This table gives 10 germanium vacancies and their outward shift of the neighbours and maximum shift of a host atom. All values come from SevenNet-l3i5 calculations run in SevenNet 0.13.0.

```
crystal     crystal structure                                                defect  mean outward shift of neighbours (Å)  max. shift of a host atom (Å)
SiGeSn2                   R3m                          Ge vacancy, cell of 27 atoms                                  -0.4                           0.41
GeO2                 P4_2/mnm                          Ge vacancy, cell of 23 atoms                                   0.1                           0.11
SiGeSn                   P3m1  Ge vacancy (next to 3 Si and 1 Sn), cell of 23 atoms                                  -0.5                           1.89
Si4Ge7Sn3               I-4m2            Ge vacancy (site 1 of 4), cell of 27 atoms                                  -0.1                           1.35
Ge3Pb                   P-4m2  Ge vacancy (next to 2 Ge and 2 Pb), cell of 31 atoms                                  -0.4                           0.59
GeSnSeS                   R3m                          Ge vacancy, cell of 27 atoms                                   0.1                           0.15
Si2Ge3SnN8                 C2            Ge vacancy (site 1 of 2), cell of 27 atoms                                   0.1                           0.21
CoGe                    P2_13                          Ge vacancy, cell of 31 atoms                                   0.0                           0.18
Si3Ge5Sn2                  Cm            Ge vacancy (site 4 of 5), cell of 29 atoms                                  -0.6                           2.22
GeFe2O4                spinel                          Ge vacancy, cell of 27 atoms                                   0.3                           0.31
```

The maximum shift of a host atom ranges from 0.11 Å for the Ge vacancy in GeO2 to 2.22 Å for the Ge vacancy in Si3Ge5Sn2. The outward shift of the neighbours and the maximum shift of a host atom tend to move in opposite directions. A larger outward shift of the neighbours usually goes with a smaller maximum shift of a host atom. The Ge vacancy in GeFe2O4 and the Ge vacancy in GeO2 are an exception. The Ge vacancy in GeFe2O4 has the larger outward shift of the neighbours (0.3 Å against 0.1 Å). Yet its maximum shift of a host atom is larger, at 0.31 Å against 0.11 Å. The 5 crystals that contain silicon have a mean maximum shift of a host atom of 1.22 Å. The others have a mean of 0.27 Å.